Band gaps of crystals that contain phosphorus

The band gaps of 9 crystals that contain phosphorus were computed with PBEsol in SIESTA 5.4.2. The table collects the results. We took the structures from earlier relaxations with LDA. Unlike the other columns, the mean atomic mass comes from the formula, not from the calculations.

```
crystal               mean atomic mass (u)  band gap (eV)
Al5BPN5 (P3m1)                       20.56           1.45
ScGa2PO7 (Cm)                        29.76           4.04
MnNiP (Pnma)                         48.20           0.00
Y2GaP3 (P-6m2)                       56.74           0.00
Ga2AsP (R3m)                         61.34           1.28
MoP (NiAs type)                      63.46           0.00
In3AsP2 (P3m1)                       80.22           0.44
PdPTe (Cm)                           88.33           0.00
Ga4Hg11P4Cl16 (C2/m)                 90.76           2.29
```

Averaged over the 4 crystals that contain gallium, the band gap is 1.90 eV. The other crystals average 0.38 eV. Across the table, the band gap does not predict the mean atomic mass in any clear way.

These calculations do not show whether all of these crystals can be made. Some exist only on paper.